**Table of density and volume per atom for crystals of space group Fmmm that contain ruthenium**

None of the numbers below were measured. The density and volume per atom of these 6 crystals of space group Fmmm that contain ruthenium were calculated with PET-OMat-S in UPET 0.3.1. One property here is not a result of the calculations at all: the mean atomic mass follows from the formula alone.

| crystal | density (g/cm³) | mean atomic mass (u) | volume per atom (Å³) |
|---|---|---|---|
| CoRuB | 9.3 | 57 | 10.1 |
| Ti2Nb2CoRu3 | 8.8 | 80 | 15.2 |
| CoRu2 | 10.8 | 87 | 13.4 |
| La3Ru8B6 | 8.9 | 76 | 14.2 |
| Nb3Al7Ru2 | 5.9 | 56 | 15.8 |
| Fe2Ru | 9.2 | 71 | 12.7 |

A larger volume per atom mostly comes with a lower density. CoRu2 and CoRuB go against this trend. CoRu2 has the larger volume per atom (13.4 Å³ against 10.1 Å³), yet its density is higher, at 10.8 g/cm³ against 9.3 g/cm³. At first glance CoRu2 should be the less dense crystal, since its volume per atom is larger than that of CoRuB. But its atoms are heavier on average: 87 u compared with 57 u. Because density is mean atomic mass over volume per atom, that difference in mass is what puts CoRu2 ahead. Of all the crystals here, Nb3Al7Ru2 has the largest volume per atom (15.8 Å³) and CoRuB the smallest (10.1 Å³).